# Crystals of space group P6_3/mmc and their formation energy and maximum atomic spin moment

We calculated the formation energy and maximum atomic spin moment of 14 crystals of space group P6_3/mmc at the PBE+U level with VASP 6.6.1. The values are listed in the table below.

```json
[
  {"crystal": "Mg4AlFeO7", "formation energy (eV/atom)": -2.82, "max. spin moment of an atom (μB)": 4.3},
  {"crystal": "CsFeF3", "formation energy (eV/atom)": -2.77, "max. spin moment of an atom (μB)": 3.8},
  {"crystal": "Sr3Cr2WO9", "formation energy (eV/atom)": -2.79, "max. spin moment of an atom (μB)": 2.9},
  {"crystal": "Rb3Mn2F9", "formation energy (eV/atom)": -2.88, "max. spin moment of an atom (μB)": 4.0},
  {"crystal": "Rb3CrGe2O7", "formation energy (eV/atom)": -2.07, "max. spin moment of an atom (μB)": 2.9},
  {"crystal": "Ba3Ni2WO9", "formation energy (eV/atom)": -2.32, "max. spin moment of an atom (μB)": 1.6},
  {"crystal": "ScZn2CrO5", "formation energy (eV/atom)": -2.44, "max. spin moment of an atom (μB)": 3.0},
  {"crystal": "Cs3Co2F9", "formation energy (eV/atom)": -2.64, "max. spin moment of an atom (μB)": 3.2},
  {"crystal": "Sr3Mn2RuO9", "formation energy (eV/atom)": -2.39, "max. spin moment of an atom (μB)": 3.4},
  {"crystal": "EuAl2In2Pt4", "formation energy (eV/atom)": -0.71, "max. spin moment of an atom (μB)": 6.7},
  {"crystal": "Cs3Fe2CoF9", "formation energy (eV/atom)": -2.71, "max. spin moment of an atom (μB)": 3.8},
  {"crystal": "Cs2MnSn3O9", "formation energy (eV/atom)": -1.90, "max. spin moment of an atom (μB)": 3.1},
  {"crystal": "Gd2Ga3Ir", "formation energy (eV/atom)": -0.69, "max. spin moment of an atom (μB)": 7.0},
  {"crystal": "Ba3Ti2MnO9", "formation energy (eV/atom)": -3.16, "max. spin moment of an atom (μB)": 3.1}
]
```

Across the table, the formation energy is highest for Gd2Ga3Ir (−0.69 eV/atom) and lowest for Ba3Ti2MnO9 (−3.16 eV/atom). No clear relation between the maximum atomic spin moment and the formation energy is apparent in this table.

These results do not establish that every crystal considered can be produced, and a number of them remain purely hypothetical.